**Calculated minimum direct gaps for a set of crystals that contain gallium**

The table below lists the minimum direct gaps of 12 crystals that contain gallium, calculated with GLLB-SC in GPAW. The structures were not relaxed with the method used for these calculations. They come from an earlier relaxation with PBE. Unlike the other columns, the mean atomic mass comes from the formula alone, not from the calculations.

| crystal | structure | mean atomic mass (u) | minimum direct gap (eV) |
|---|---|---|---|
| Al3GaO6 | R-3 | 25 | 7.48 |
| Al3GaO6 | Cm | 25 | 6.66 |
| Ga2O3 | R-3c | 37 | 4.56 |
| ScGa3O6 | Cm | 35 | 4.86 |
| Ga2O3 | R3m | 37 | 3.57 |
| Al2Ga2AsP3 | Amm2 | 45 | 2.36 |
| GaN | zinc blende | 42 | 2.68 |
| GaIn2P3 | I-4m2 | 65 | 1.39 |
| GaInS2 | I222 | 62 | 0.92 |
| ScGaN2 | R-3m | 36 | 3.95 |
| Al2GaP3 | Cm | 36 | 2.86 |
| Al3GaAs2P2 | Pm | 45 | 2.55 |

The largest minimum direct gap in the table, 7.48 eV, is found for Al3GaO6 (R-3). At the other end, GaInS2 has the smallest minimum direct gap, 0.92 eV. There is a general trend for the mean atomic mass to fall as the minimum direct gap rises, although it does not hold for every crystal. The trend has exceptions. Ga2O3 (R-3c) has a larger minimum direct gap than Al2GaP3 (4.56 eV against 2.86 eV), yet its mean atomic mass, 37 u, is higher than that of Al2GaP3, 36 u. Averaged over the 5 crystals that contain oxygen, the minimum direct gap is 5.43 eV. For the remaining crystals the mean is 2.39 eV.